Each row is one of 11 crystals that contain niobium. The columns hold volume per atom and elastic constant C33. The values come from SevenNet-l3i5 calculations run in SevenNet 0.13.0.

| crystal | structure | volume per atom (Å³) | C33 (GPa) |
|---|---|---|---|
| Nb4VN5 | I4/m | 10.577 | 516 |
| ZrNbN2 | P-6 | 12.439 | 515 |
| Nb2Co7WMo3 | R3m | 13.074 | 403 |
| Nb2C | CdI2 type | 14.310 | 401 |
| Nb2Co9Mo | R3m | 11.941 | 345 |
| ZrHfNb2O8 | P422 | 11.336 | 337 |
| Nb3V3As2 | R32 | 15.428 | 301 |
| NbCu | R-3m | 15.848 | 296 |
| Sr3NbAlO7 | I4mm | 13.680 | 95 |
| Li2NbVS6 | R3 | 18.617 | 69 |
| LiNbS3 | R-3 | 20.192 | 47 |

Where the volume per atom is larger, the elastic constant C33 is usually lower. Nb2Co7WMo3 and ZrHfNb2O8 are one exception to this. The volume per atom of Nb2Co7WMo3 is larger (13.074 Å³ against 11.336 Å³). Its elastic constant C33 is higher (403 GPa against 337 GPa). The elastic constant C33 ranges from 47 GPa for LiNbS3 to 516 GPa for Nb4VN5.